Mean nearest-neighbour distance, density and band gap, crystals of three elements

Calculated mean nearest-neighbour distance, density and band gap of 12 crystals of three elements. Method RPBE, program Quantum ESPRESSO 7.5. The mean atomic mass is not a calculated result. It follows from the formula.

```
crystal                    mean atomic mass (u)  mean nearest-neighbour distance (Å)  density (g/cm³)  band gap (eV)
Li2IBr (P4/mmm)                              55                                2.938              3.5           4.41
MgZnO2 (P-4m2)                               30                                2.010              4.0           1.98
Al3InN4 (P3m1)                               31                                1.934              4.3           1.36
YScN2 (P4/mmm)                               40                                2.374              5.0           0.17
YAlN2 (R-3m)                                 36                                2.232              5.1           0.85
VCrSi2 (P2_1)                                40                                2.360              5.1           0.00
ZnGeN2 (P3m1)                                42                                1.903              5.6           0.00
BaZrO3 (cubic perovskite)                    55                                2.307              5.9           3.18
InAlN2 (R-3m)                                42                                2.168              6.5           1.65
YTaO4 (P-4m2)                                56                                2.103              7.8           2.51
TaMo2N3 (R32)                                69                                2.205             10.9           0.00
TaWN (P3m1)                                 126                                2.160             16.0           0.00
```

- TaWN tops the table in density with 16.0 g/cm³, and Li2IBr comes last with 3.5 g/cm³.
- Where mean atomic mass is higher, density is mostly higher as well.
- For Li2IBr the mean atomic mass is higher than for YAlN2 (55 u, 36 u), but the density is lower (3.5 g/cm³, 5.1 g/cm³).
- Although its atoms are heavier, Li2IBr has the lower density of the two. Its volume per atom, 25.83 Å³ compared with 11.77 Å³ for YAlN2, more than offsets the extra mass.
- Mean density: 11.6 g/cm³ for the 3 crystals that contain tantalum, 5.0 g/cm³ for the rest.